## Band gaps across crystals of three elements

For 12 crystals of three elements we calculated the band gaps with mBEEF in VASP 6.6.1, and the results are gathered in the table below. The crystal structures used here had been relaxed beforehand with HSE06+D3. Note on the columns: the mean atomic mass follows from the formula alone and does not depend on the calculations.

\begin{tabular}{lrrr}
\hline
crystal & structure & band gap (eV) & mean atomic mass (u) \\
\hline
Mo4Se7S & R3m & 1.20 & 81 \\
WMoSe4 & Amm2 & 1.25 & 99 \\
WMoSe4 & P-6m2 & 1.26 & 99 \\
WMoSe4 & Pm & 1.26 & 99 \\
V2Pd3S8 & P-3m1 & 1.45 & 52 \\
MgAsSe3 & R-3 & 2.06 & 67 \\
H3SeC4 & P2\_1/c & 2.64 & 16 \\
MgPSe3 & R-3 & 2.77 & 58 \\
FeC5O5 & C2/c & 3.81 & 18 \\
MgH6C2 & P2\_1/c & 4.62 & 6 \\
HgH6C2 & P2\_1/c & 4.83 & 26 \\
ZnH6C2 & P2\_1/c & 4.96 & 11 \\
\hline
\end{tabular}

The band gap and the mean atomic mass broadly move in opposite directions here, with a larger band gap typically paired with a lower mean atomic mass. WMoSe4 (P-6m2) and Mo4Se7S break the pattern: WMoSe4 (P-6m2) has the larger band gap of the two (1.26 eV versus 1.20 eV), and still its mean atomic mass (99 u) is higher than that of Mo4Se7S (81 u). ZnH6C2 shows the largest band gap in this set, 4.96 eV, and Mo4Se7S the smallest, 1.20 eV.